Table of outward shift of the neighbours, gap between filled and empty levels and maximum shift of a host atom for point defects in crystals that contain oxygen

Below are the outward shift of the neighbours, gap between filled and empty levels and maximum shift of a host atom of 8 point defects in crystals that contain oxygen. Every value was computed with PBE+D3(BJ) using VASP.

| crystal | crystal structure | defect | mean outward shift of neighbours (Å) | gap between filled and empty levels (eV) | max. shift of a host atom (Å) |
|---|---|---|---|---|---|
| ZnO | rock salt | O vacancy, cell of 31 atoms | −0.075 | 1.310 | 0.08 |
| NiO2 | P-3m1 | O vacancy, −0.5% biaxial strain in the (0001) plane, cell of 26 atoms | −0.011 | 0.546 | 0.04 |
| MgI2O6 | P3 | O vacancy (next to 1 I and 1 Mg), cell of 26 atoms | 0.021 | 1.796 | 0.28 |
| WMoO4 | P-6m2 | W vacancy, cell of 23 atoms | 0.069 | 0.000 | 0.12 |
| Ge2CO2 | I-4m2 | Ge vacancy, cell of 24 atoms | 0.127 | 0.031 | 0.44 |
| MgSn2O3 | P2_1/m | Mg vacancy, cell of 23 atoms | 0.193 | 0.000 | 0.74 |
| SbBrO | P4/nmm | Sb vacancy, cell of 23 atoms | 0.225 | 0.000 | 0.23 |
| ZrO2 | CdI2 type | Zr vacancy, cell of 26 atoms | 0.389 | 0.000 | 0.98 |

The outward shift of the neighbours and the gap between filled and empty levels run roughly against each other in this table, in that a larger outward shift of the neighbours usually comes with a smaller gap between filled and empty levels. One exception is the O vacancy in MgI2O6 against the O vacancy in ZnO: the O vacancy in MgI2O6 has the larger outward shift of the neighbours (0.021 Å against −0.075 Å), yet its gap between filled and empty levels is larger, at 1.796 eV compared with 1.310 eV.